**Band gap and surface energy of films with (110) faces**

The table below has 14 films with (110) faces in it. The columns are band gap and surface energy. None of it is measured. It all comes from PBE runs in ABINIT.

```
crystal         crystal structure    film  band gap (eV)  surface energy (J/m²)
SrH2(110)                fluorite  10.4 Å          1.460                   0.48
LiPN2(110)                  I-42d   9.7 Å          2.933                   1.84
AlP(110)              zinc blende  11.7 Å          1.286                   0.90
KTl2Bi(110)               Heusler   5.8 Å          0.000                   0.18
SiO2(110)                   I-42d   8.9 Å          3.614                   1.91
CsRbPtCl6(110)              F-43m  11.0 Å          1.892                   0.09
ScNbSi2(110)               Pmn2_1   9.8 Å          0.000                   1.74
SrSi2(110)               I4_1/amd   4.7 Å          0.000                   0.61
K(110)                        bcc  14.9 Å          0.000                   0.11
TaC(110)                rock salt   7.9 Å          0.000                   3.34
CdO(110)              zinc blende   9.1 Å          0.552                   0.69
BaTe(110)               rock salt  12.5 Å          1.228                   0.51
Li(110)                       bcc   7.3 Å          0.000                   0.50
Si(110)                  I4_1/amd  10.2 Å          0.000                   1.15
```

What about the surface energy and the band gap? In this table I don't see a clear link between them. The surface energy runs from 0.09 J/m² for CsRbPtCl6(110) up to 3.34 J/m² for TaC(110).